The table below lists the band gaps of 13 crystals of space group Amm2 that contain nitrogen, calculated with r2SCAN+rVV10 in VASP 6.6.1. Prior to these calculations, the structures had been relaxed with rev-vdW-DF2. Unlike the other columns, the mean atomic mass is derived from the formula alone and not from the calculations.

| crystal | mean atomic mass (u) | band gap (eV) |
|---|---|---|
| Al3B3AsN5 | 21.53 | 1.063 |
| Sc3AlB2N6 | 22.29 | 0.755 |
| AlB5N6 | 13.76 | 2.843 |
| ZnNiN2Cl2 | 37.16 | 0.000 |
| Al2B4PN5 | 16.52 | 0.000 |
| Al2B4SbN5 | 24.08 | 0.000 |
| AlGa3B2N6 | 28.48 | 2.324 |
| Al2BN3 | 17.80 | 3.069 |
| BSbN2 | 40.15 | 1.252 |
| Al2B4AsN5 | 20.18 | 0.000 |
| AlIn3B2N6 | 39.76 | 0.234 |
| Al3B3PN5 | 17.87 | 1.367 |
| ScBN2 | 20.95 | 0.000 |

A similar mean atomic mass does not imply a similar band gap. For Al2BN3 and Al3B3PN5, the mean atomic mass is 17.80 u and 17.87 u, respectively, while the band gap is 3.069 eV and 1.367 eV. Within this set, the band gap shows no evident dependence on the mean atomic mass.